Computed maximum atomic spin moment and gap between filled and empty levels across point defects in crystals that contain hafnium

This brief covers 13 point defects in crystals that contain hafnium. Their maximum atomic spin moment and gap between filled and empty levels were calculated with HSE06, run in VASP 6.6.1. Structures come from an earlier relaxation with r2SCAN.

| crystal | crystal structure | defect | max. spin moment of an atom (μB) | gap between filled and empty levels (eV) |
|---|---|---|---|---|
| HfSiO4 | I4_1/amd | 16.7% Al | 0.18 | 0.414 |
| ZrHfGe2O8 | P422 | Nb-doped, cell of 48 atoms | 0.88 | 2.921 |
| HfSn3S8 | R-3m | Bi-doped, cell of 48 atoms | 0.08 | 0.000 |
| HfVO4 | Pmn2_1 | Hf-on-V antisite, cell of 24 atoms | 1.01 | 2.711 |
| HfSn3O8 | Cmmm | Sn vacancy (site 1 of 2), cell of 23 atoms | 0.91 | 1.194 |
| Hf2TiSiO8 | Cmm2 | O vacancy (site 3 of 4), cell of 23 atoms | 0.88 | 2.124 |
| HfNb3O6 | R-3 | Lu-doped, cell of 40 atoms | 0.21 | 0.353 |
| Hf3N4 | I-43d | Ir-doped, cell of 28 atoms | 0.54 | 0.723 |
| ZrHfO4 | P-4m2 | Hf vacancy, cell of 23 atoms | 0.71 | 2.278 |
| HfTi2VO8 | Pm | O vacancy (site 8 of 8), cell of 23 atoms | 0.98 | 1.633 |
| HfWO5 | C2 | O vacancy (next to 2 W), cell of 27 atoms | 0.84 | 1.220 |
| HfO2 | Pca2_1 | Mg-doped, cell of 24 atoms | 0.66 | 1.395 |
| HfSi2SnO8 | I-4m2 | 12.5% In | 0.14 | 0.113 |

The largest maximum atomic spin moment belongs to the Hf-on-V antisite in HfVO4 and the smallest maximum atomic spin moment to Bi-doped HfSn3S8. The gap between filled and empty levels and the maximum atomic spin moment broadly move together: crystals with a larger gap between filled and empty levels generally have a larger maximum atomic spin moment. Compare the Hf vacancy in ZrHfO4 with the Sn vacancy in HfSn3O8: the gap between filled and empty levels is 2.278 eV against 1.194 eV, so larger for the Hf vacancy in ZrHfO4, while the maximum atomic spin moment of the Hf vacancy in ZrHfO4 is smaller, 0.71 μB against 0.91 μB. The mean maximum atomic spin moment is 0.38 μB over the 3 crystals that contain tin and 0.69 μB over the remainder.